## Results for crystals that contain oxygen: effective electron mass, mean nearest-neighbour distance and band gap

The following table gives the effective electron mass, mean nearest-neighbour distance and band gap of 7 crystals that contain oxygen. Every value in it was calculated with r2SCAN in GPAW.

```
crystal	electron mass (mₑ)	mean nearest-neighbour distance (Å)	band gap (eV)
BaSn2PbO6 (P4/mmm)	0.25	2.2127	1.913
BaTiO3 (cubic perovskite)	0.63	2.1686	2.142
ScTaSn2O6 (Fm-3m)	0.27	2.1643	2.215
La4HfTi3O14 (R-3m)	1.11	2.0750	3.402
HfGeO4 (P4/nbm)	1.03	1.8572	4.562
NbAlSi2O8 (I-4m2)	1.64	1.6831	3.657
NaNO2 (Imm2)	2.68	1.5541	2.853
```

I find the largest band gap for HfGeO4, at 4.562 eV, and the smallest for BaSn2PbO6, at 1.913 eV. On the whole, crystals with a larger band gap have a smaller mean nearest-neighbour distance, though the rule is not strict. Compare HfGeO4 and NaNO2. The band gap is 4.562 eV for HfGeO4 and 2.853 eV for NaNO2, the mean nearest-neighbour distance 1.8572 Å and 1.5541 Å. Here the crystal with the larger band gap has the larger mean nearest-neighbour distance, contrary to the trend.